Below are calculated transverse speed of sound, minimum direct gap, elastic constant C13 and Poisson's ratio for 7 crystals that contain tellurium. Method: LDA, program: CP2K.

```
crystal,transverse speed of sound (km/s),minimum direct gap (eV),C13 (GPa),Poisson's ratio
MgZnTe2 (R3m),1.93,1.312,28.7,0.32
Zn2TeSe (P-4m2),2.23,0.914,50.0,0.30
CdTe (R3m),1.59,0.693,30.7,0.35
Cs2HgSnTe4 (I-42m),1.24,1.031,11.1,0.30
Zn2TeSe (R3m),2.22,0.479,36.7,0.30
SbAsTe2Se (R3m),2.04,0.260,26.7,0.24
Al2HgTe4 (P-42m),1.76,1.185,26.6,0.29
```

On the whole, elastic constant C13 goes up with transverse speed of sound: where the transverse speed of sound is higher, the elastic constant C13 tends to be higher too. Compare SbAsTe2Se and CdTe: SbAsTe2Se has a transverse speed of sound of 2.04 km/s and CdTe one of 1.59 km/s, so SbAsTe2Se has the higher transverse speed of sound. Its elastic constant C13 is lower, though: 26.7 GPa for SbAsTe2Se, 30.7 GPa for CdTe.